For 8 point defects in crystals that contain titanium we calculated the distance to the site's neighbours, density of states near the Fermi level and change in volume per atom with PBE, using VASP, and the results are collected in the following table.

```
crystal    crystal structure                      defect  mean distance to neighbours (Å)  DOS within 0.4 eV of the Fermi level (states/eV per atom)  change in volume (%)
ZrTi3Si4              Cmc2_1  As-doped, cell of 32 atoms                             2.64                                                        0.4                   0.4
Ti4Al11Ni               P4mm                    9.09% Si                             2.79                                                        0.5                  −1.5
Ti7NbC4                  R3m                      25% Cl                             2.37                                                        0.7                   5.6
HfTiSi2               P2_1/m                    12.5% Al                             2.69                                                        0.4                   1.6
Zr2HfTiN4             P4/mmm                     12.5% W                             2.23                                                        0.4                  −1.3
HfTiBN                   R3m  Pb-doped, cell of 28 atoms                             2.48                                                        0.3                   2.6
TiTaAl6                 Cmmm   V-doped, cell of 32 atoms                             2.80                                                        0.3                  −1.0
Ti2O               CdI2 type                       25% V                             2.08                                                        0.6                  −3.4
```

The largest change in volume per atom belongs to Ti7NbC4 with 25% Cl (5.6 %). The smallest change in volume per atom belongs to Ti2O with 25% V (−3.4 %). We see no clear link between the change in volume per atom and the density of states near the Fermi level among these crystals.